## Minimum direct gaps in crystals that contain arsenic

This table gives calculated minimum direct gaps of 13 crystals that contain arsenic. The calculations were done with HSEsol in the unnamed plane-wave code. The geometries come from a prior relaxation with PBE. Mean atomic mass follows from the formula alone and is not a result of the calculations. Whether every crystal listed here can actually be made is not settled by these calculations. Some of them are known only on paper.

```
crystal       structure  mean atomic mass (u)  minimum direct gap (eV)
Al2In2Sb3As         R3m                    90                      0.2
In4As3P            Cmm2                    89                      0.3
GaInAs2           P-4m2                    84                      0.3
AlGa2In2As5         R3m                    77                      0.5
In5As2P3            R3m                    82                      0.6
GaInAsP      I2_12_12_1                    73                      1.0
Al3GaInAs5          R3m                    64                      1.0
Ga2AsP               Cm                    61                      1.6
OsAsP            Pmn2_1                    99                      1.7
K2NaAlAs2          Ibam                    46                      1.8
Al4GaAs4P           R3m                    51                      2.0
Al2AsP               Cm                    40                      2.4
Al2AsP              R3m                    40                      2.9
```

Mean atomic mass and minimum direct gap mostly change in opposite directions, with higher mean atomic masses going along with smaller minimum direct gaps. OsAsP and AlGa2In2As5 go against this. OsAsP has the higher mean atomic mass (99 u against 77 u), yet its minimum direct gap, 1.7 eV, is larger than that of AlGa2In2As5, 0.5 eV. No crystal in the table exceeds the minimum direct gap of Al2AsP (R3m), 2.9 eV, and none falls below that of Al2In2Sb3As, 0.2 eV. A mean minimum direct gap of 0.6 eV holds for the 7 crystals that contain indium. The rest average 2.1 eV.